## Crystals of space group Cc and their calculated band gaps

Gathered in the table are 10 crystals of space group Cc, together with their band gaps as calculated with SIESTA using PBE. Structural relaxation preceded the calculations and was performed with PBEsol. The mean atomic mass requires no calculation, since it is fixed by the formula of each crystal.

| crystal | band gap (eV) | mean atomic mass (u) |
|---|---|---|
| VCuAsO6 | 0.000 | 31.7 |
| VCoAsO6 | 0.283 | 31.2 |
| VNiAsO6 | 0.985 | 31.2 |
| Al2AsP | 1.449 | 40.0 |
| GaAl3As4 | 1.521 | 56.3 |
| ZrSi2N4 | 1.747 | 29.1 |
| Ga2S3 | 1.811 | 47.1 |
| HfSi2N4 | 1.856 | 41.5 |
| ScBiO3 | 2.630 | 60.4 |
| Si3Ge3N8 | 3.551 | 29.6 |

The largest band gap in the set belongs to Si3Ge3N8 (3.551 eV), and the smallest to VCuAsO6 (0.000 eV). No consistent connection between the band gap and the mean atomic mass emerges from these data.